Data on bulk modulus and volume per atom for crystals that contain platinum

We report the calculated bulk modulus and volume per atom of 10 crystals that contain platinum. All values come from SevenNet-0 runs in SevenNet. Whether each of these crystals can actually be made is not addressed by such calculations. Some are known only as hypothetical structures.

| crystal | bulk modulus (GPa) | volume per atom (Å³) |
|---|---|---|
| Mn3Ni2Pt3 (P4mm) | 221 | 13.52 |
| PtW3Si5 (Imm2) | 198 | 14.15 |
| Ni7PtSiGe7 (Cm) | 138 | 13.84 |
| Fe2PdPt (I4/mmm) | 127 | 13.82 |
| Fe7CoPt8 (Cmmm) | 189 | 13.85 |
| Cu5Pt (C2/m) | 152 | 12.63 |
| NiCu2Pt (P3m1) | 173 | 12.82 |
| Ni3PtGe4 (Pmc2_1) | 133 | 14.38 |
| Co2NiPdPt2 (C2/m) | 212 | 13.45 |
| MnFe3CoNiPt2 (Amm2) | 87 | 12.54 |

The data give no clear link between the bulk modulus and the volume per atom. With 14.38 Å³, Ni3PtGe4 shows the largest volume per atom. MnFe3CoNiPt2 shows the smallest, with 12.54 Å³.